Worked example: transverse speed of sound, formation energy and volume per atom of crystals that contain platinum

In this example, 10 crystals that contain platinum are compared. Their transverse speed of sound, formation energy and volume per atom were calculated with r2SCAN, using the unnamed plane-wave code.

```
crystal       structure  transverse speed of sound (km/s)  formation energy (eV/atom)  volume per atom (Å³)
PtSe           P4_2/mmc                               1.5                      -0.378                21.648
Nb3AgPtW3          Pmmm                               2.0                       0.108                16.673
ThPt2       cubic Laves                               2.0                      -1.060                19.776
NiPtW2             Pmmm                               2.3                      -0.032                14.288
TiPtGe     half-Heusler                               2.6                      -0.980                17.529
Co2Ni4Pt3          C2/m                               2.6                      -0.112                12.358
Ti3Co4Pt           R-3m                               2.7                      -0.365                12.601
PtWMo2           P4/mmm                               2.8                      -0.048                15.448
PtIrW2             Pmm2                               3.0                      -0.283                15.033
Al5Co4Pt         P4/mmm                               3.9                      -0.622                11.895
```

In general, the volume per atom tends to be smaller where the transverse speed of sound is higher. This is a tendency, not a strict rule. The trend does not hold everywhere. Compared with Co2Ni4Pt3, PtIrW2 has a higher transverse speed of sound (3.0 km/s against 2.6 km/s), but its volume per atom is larger (15.033 Å³ against 12.358 Å³). A further exception is found for PtWMo2 and NiPtW2. The higher transverse speed of sound is held by PtWMo2 (2.8 km/s against 2.3 km/s), yet its volume per atom is larger: 15.448 Å³ compared with 14.288 Å³ for NiPtW2. When the mean transverse speed of sound is taken separately, 3.1 km/s is obtained for the 3 crystals that contain cobalt and 2.3 km/s for the others.